Here I report calculated mean nearest-neighbour distance, surface energy and work function for 11 films with (100) faces. All values come from PBE calculations carried out in VASP.

| crystal | crystal structure | film | mean nearest-neighbour distance (Å) | surface energy (J/m²) | work function (eV) |
|---|---|---|---|---|---|
| InHg3(100) | Pmmn | 5.7 Å | 3.26 | 0.18 | 3.9 |
| SnSb(100) | I-4m2 | 15.1 Å | 3.08 | 0.28 | 4.2 |
| MgZn(100) | Pmmn | 6.2 Å | 2.74 | 0.65 | 3.3 |
| LaNi2As2(100) | P4/nmm | 8.5 Å | 2.49 | 0.94 | 4.0 |
| CoSbS(100) | Pmn2_1 | 5.5 Å | 2.23 | 1.04 | 4.8 |
| Co2SiGe(100) | P2_1 | 4.5 Å | 2.35 | 1.40 | 4.5 |
| RuWO4(100) | Cmmm | 10.2 Å | 1.93 | 1.48 | 5.6 |
| FeNi3(100) | Pmmn | 4.1 Å | 2.43 | 1.96 | 4.9 |
| Sc3In2N5(100) | C2/m | 4.7 Å | 2.14 | 2.10 | 5.0 |
| TaAs(100) | I4_1md | 6.9 Å | 2.58 | 2.16 | 4.8 |
| Al4GaN5(100) | C2/m | 8.4 Å | 1.91 | 3.83 | 5.2 |

Al4GaN5(100) shows the highest surface energy in the table, 3.83 J/m², while InHg3(100) shows the lowest, 0.18 J/m². In general, the surface energy is higher where the work function is larger, although the trend is not strict. An exception: RuWO4(100) has a larger work function than TaAs(100) (5.6 eV against 4.8 eV), yet its surface energy of 1.48 J/m² is lower than the 2.16 J/m² of TaAs(100).